## Results for crystals of space group Cm: minimum direct gap, density and volume per atom

The table below lists the minimum direct gap, density and volume per atom of 14 crystals of space group Cm, as calculated with r2SCAN in VASP. Calculations of this kind do not establish whether all of these crystals can be made, and some of them exist only on paper.

\begin{tabular}{lrrr}
\hline
crystal & minimum direct gap (eV) & density (g/cm³) & volume per atom (Å³) \\
\hline
Ge3Sn2Se4S & 0.183 & 5.346 & 24.95 \\
SiGe2Sn & 0.343 & 4.893 & 24.78 \\
Si3Ge3SnC & 0.420 & 4.632 & 19.40 \\
AlIn3N4 & 0.747 & 6.247 & 14.20 \\
B3SbAsP & 1.234 & 5.035 & 14.30 \\
MgZnCdO3 & 1.245 & 5.236 & 13.22 \\
ZnCd2Se2S & 1.284 & 5.197 & 25.57 \\
MgPb4Se2S3 & 1.362 & 7.034 & 26.14 \\
ZnSiO3 & 1.373 & 4.591 & 10.23 \\
Al6GaAs6P & 2.008 & 3.755 & 22.50 \\
Si7SnC8 & 2.030 & 3.892 & 10.97 \\
Be5HgTe6 & 2.208 & 5.707 & 24.52 \\
CaMg2CdTe4 & 2.287 & 4.027 & 36.67 \\
InBiO3 & 3.474 & 7.620 & 16.20 \\
\hline
\end{tabular}

Of the crystals in the table, InBiO3 has the highest density, at 7.620 g/cm³, and Al6GaAs6P has the lowest, at 3.755 g/cm³. From these data, no systematic connection between density and volume per atom can be identified. Dividing the mean atomic mass by the volume per atom gives the density. When these are in u and Å³ respectively, multiplication by 1.6605 gives g/cm³. For the 4 crystals in the table that contain silicon, the mean density amounts to 4.502 g/cm³. The remaining crystals average 5.520 g/cm³. MgZnCdO3 and ZnCd2Se2S have almost equal densities, 5.236 g/cm³ and 5.197 g/cm³. Their volumes per atom, however, are clearly different: 13.22 Å³ and 25.57 Å³.